Table of band gap and surface energy: films that contain tantalum

For 11 films that contain tantalum, the band gap and surface energy were calculated with r2SCAN+D3(BJ)-ATM, using the unnamed plane-wave code. The values are collected below.

| crystal | crystal structure | film | band gap (eV) | surface energy (J/m²) |
|---|---|---|---|---|
| LaTaO4(010) | P2/c | 5.7 Å | 4.889 | 0.790 |
| TaAlO4(001) | C2/m | 6.1 Å | 4.884 | 1.038 |
| SrTa2O6(11-20) | P-31m | 10.6 Å | 4.698 | 1.136 |
| ScHfTaO6(100) | P4_2nm | 9.6 Å | 4.172 | 1.496 |
| LiTaO3(11-20) | R3c | 7.8 Å | 3.594 | 1.700 |
| TaNbO5(010) | P2_1/m | 5.7 Å | 2.919 | 0.879 |
| Sc2TaNbO8(010) | Cmmm | 3.5 Å | 2.617 | 1.184 |
| Ta2O5(010) | Cmmm | 6.5 Å | 2.428 | 0.931 |
| TaNO(010) | P2_1/c | 10.1 Å | 0.916 | 3.619 |
| HfTaNbC3(110) | I4mm | 9.0 Å | 0.000 | 1.800 |
| Ta5Nb(100) | P2/m | 5.7 Å | 0.000 | 3.157 |

The surface energy and the band gap tend to run against each other. A higher surface energy usually comes with a smaller band gap. Compare ScHfTaO6(100) and Ta2O5(010): the surface energy is 1.496 J/m² for ScHfTaO6(100) and 0.931 J/m² for Ta2O5(010), while the band gap is 4.172 eV and 2.428 eV. So here the higher surface energy goes with the larger band gap. No crystal here has a surface energy above that of TaNO(010), which is 3.619 J/m², and none has one below that of LaTaO4(010), which is 0.790 J/m².